## Computed densities of states near the Fermi level for crystals of space group R-3m

For 7 crystals of space group R-3m, we calculated the densities of states near the Fermi level. The calculations used PBEsol and were carried out in SIESTA 5.4.2. Before these calculations, the structures had already been relaxed with LDA. The mean atomic mass needs no simulation. Each formula determines it.

| crystal | mean atomic mass (u) | DOS within 0.2 eV of the Fermi level (states/eV per atom) |
|---|---|---|
| Ti2CN | 30.44 | 0.3 |
| Ti5Al2C3 | 32.93 | 0.3 |
| Ti3Nb2N5 | 39.94 | 0.4 |
| Ni2Cu5 | 62.16 | 0.5 |
| NiPt | 126.89 | 1.5 |
| CoPt | 127.01 | 1.0 |
| CdPbTe2 | 143.70 | 0.1 |

There is no clear link between the density of states near the Fermi level and the mean atomic mass in these crystals.